# Calculated electron affinity, ionisation energy and minimum direct gap of films with (110) faces

Below are calculated values of the electron affinity, ionisation energy and minimum direct gap for 8 films with (110) faces. The method is PBE, and the program is VASP 6.6.1.

```
crystal,crystal structure,film,electron affinity (eV),ionisation energy (eV),minimum direct gap (eV)
LiCuH2(110),I-42d,9.0 Å,2.58,4.22,2.0
MgZn2O3(110),Cmc2_1,9.7 Å,3.86,5.70,1.9
ZnSe(110),zinc blende,16.2 Å,4.15,5.68,1.5
SnPbO2(110),Imma,7.9 Å,3.16,4.58,1.9
In2BiSb(110),–,"9 Å, Bi at the surface",3.65,4.17,0.6
Na4H3F(110),P4/mmm,12.0 Å,0.85,4.33,3.5
Na2BrF(110),P4/mmm,8.4 Å,2.10,6.49,4.4
Si(110),diamond,"15.5 Å, H-capped",3.77,4.67,0.9
```

Of all crystals in the table, Na2BrF(110) has the largest minimum direct gap, at 4.4 eV. The smallest minimum direct gap belongs to In2BiSb(110), at 0.6 eV. Crystals with a larger electron affinity mostly have a smaller minimum direct gap. There are exceptions. MgZn2O3(110) does not fit the pattern when set beside In2BiSb(110). Its electron affinity is larger (3.86 eV against 3.65 eV). Its minimum direct gap is larger (1.9 eV against 0.6 eV).